# Surface energy, work function and density of states near the Fermi level of films with (100) faces

For 12 films with (100) faces, surface energy, work function and density of states near the Fermi level were calculated with PBEsol using GPAW. The results are listed below.

| crystal | crystal structure | film | surface energy (J/m²) | work function (eV) | DOS within 0.2 eV of the Fermi level (states/eV per atom) |
|---|---|---|---|---|---|
| NbIrSi(100) | Pnma | 12.8 Å | 3.3 | 4.859 | 0.441 |
| PdSe2(100) | Pa-3 | 12.4 Å | 0.4 | 4.908 | 0.466 |
| HfCo2Si2(100) | I4/mmm | 7.4 Å | 2.9 | 4.673 | 0.973 |
| TiTaSi3Ge(100) | C2 | 6.3 Å | 2.1 | 4.378 | 0.582 |
| PtGe2(100) | Pnnm | 8.6 Å | 1.7 | 4.863 | 0.635 |
| TaNi3(100) | Pmmn | 6.3 Å | 2.5 | 4.879 | 0.450 |
| Ti2AlCo4Ag(100) | Cmmm | 12.1 Å | 2.5 | 4.539 | 0.616 |
| W2Mo3(100) | C2/m | 6.4 Å | 3.5 | 4.235 | 1.055 |
| PdPtSiGe(100) | Pmn2_1 | 5.3 Å | 1.5 | 4.695 | 0.454 |
| TaNb(100) | P2_1/m | 11.2 Å | 2.8 | 4.017 | 1.280 |
| TiNb(100) | Cmmm | 4.8 Å | 2.1 | 3.608 | 1.488 |
| TiNbSi3Ge(100) | C2 | 8.4 Å | 2.0 | 4.355 | 0.568 |

Values of density of states near the Fermi level range from 0.441 states/eV per atom for NbIrSi(100) to 1.488 states/eV per atom for TiNb(100). Density of states near the Fermi level and work function tend to move in opposite directions: where density of states near the Fermi level is higher, work function is usually smaller. Compare PdSe2(100) and NbIrSi(100): PdSe2(100) has the higher density of states near the Fermi level (0.466 states/eV per atom, 0.441 states/eV per atom), yet its work function of 4.908 eV is larger than that of NbIrSi(100), 4.859 eV.